## Mean nearest-neighbour distance, work function and density of states near the Fermi level across sheets that contain selenium

Below are 8 sheets that contain selenium. For each one, the table shows the mean nearest-neighbour distance, work function and density of states near the Fermi level that come out of our rev-vdW-DF2 calculations in VASP.

| crystal | form | mean nearest-neighbour distance (Å) | work function (eV) | DOS within 0.2 eV of the Fermi level (states/eV per atom) |
|---|---|---|---|---|
| ZrSnSe4 | single layer | 2.709 | 6.053 | 0.2 |
| TiSn2Se6 | 2 layers | 2.637 | 5.907 | 0.3 |
| Zr2HfTiSe8 | 2 layers | 2.633 | 5.553 | 0.1 |
| Ga2TeSe2 | single layer | 2.611 | 5.432 | 0.3 |
| NbSe2 | 3 layers | 2.606 | 5.815 | 0.9 |
| ReTeSe | single layer | 2.604 | 4.532 | 0.7 |
| ReMoSe4 | single layer | 2.523 | 4.603 | 0.4 |
| MnFeSe2 | 4 layers | 2.363 | 4.601 | 0.9 |

If we compare any two crystals, the one with the larger mean nearest-neighbour distance most often has the larger work function as well. Compare Zr2HfTiSe8 with NbSe2. With 2.633 Å against 2.606 Å, Zr2HfTiSe8 has the larger mean nearest-neighbour distance, yet its work function of 5.553 eV comes out smaller than the 5.815 eV we find for NbSe2. ZrSnSe4 has the largest mean nearest-neighbour distance in the table, 2.709 Å, and MnFeSe2 has the smallest, 2.363 Å. The mean nearest-neighbour distance doesn't separate NbSe2 from ReTeSe (2.606 Å against 2.604 Å), but the work function does: 5.815 eV against 4.532 eV.